Computed change in volume per atom and distance to the site's neighbours for point defects in crystals that contain aluminium

The table lists change in volume per atom and distance to the site's neighbours for 9 point defects in crystals that contain aluminium. All values were calculated with PET-OMat-S in UPET.

| crystal | crystal structure | defect | change in volume (%) | mean distance to neighbours (Å) |
|---|---|---|---|---|
| Ta5Al2C3 | R-3m | 16.7% Ge | -0.30 | 2.9806 |
| Al2SbP | Pmm2 | Pb-doped, cell of 24 atoms | 3.36 | 2.7858 |
| Al2FeIr | Heusler | 6.25% Zn | 0.27 | 2.5631 |
| Al4BAs5 | R3m | Mg-doped, cell of 30 atoms | 0.89 | 2.5547 |
| AlGa2As3 | Cm | 8.33% S | -0.12 | 2.5212 |
| AlGa3In4N8 | Cm | Cd-doped, cell of 32 atoms | 0.25 | 2.2456 |
| AlN | wurtzite | Fe-doped, −0.5% biaxial strain in the (0001) plane, cell of 36 atoms | 0.45 | 1.9711 |
| ZrHfAl4C5 | R3m | Si-doped, cell of 33 atoms | -1.05 | 1.9048 |
| Al2O3 | C2/m | 5.56% N | 0.91 | 1.8581 |

Knowing the distance to the site's neighbours of a crystal here says little about its change in volume per atom. Ta5Al2C3 with 16.7% Ge has the largest distance to the site's neighbours in the table, 2.9806 Å. Al2O3 with 5.56% N has the smallest distance to the site's neighbours, 1.8581 Å.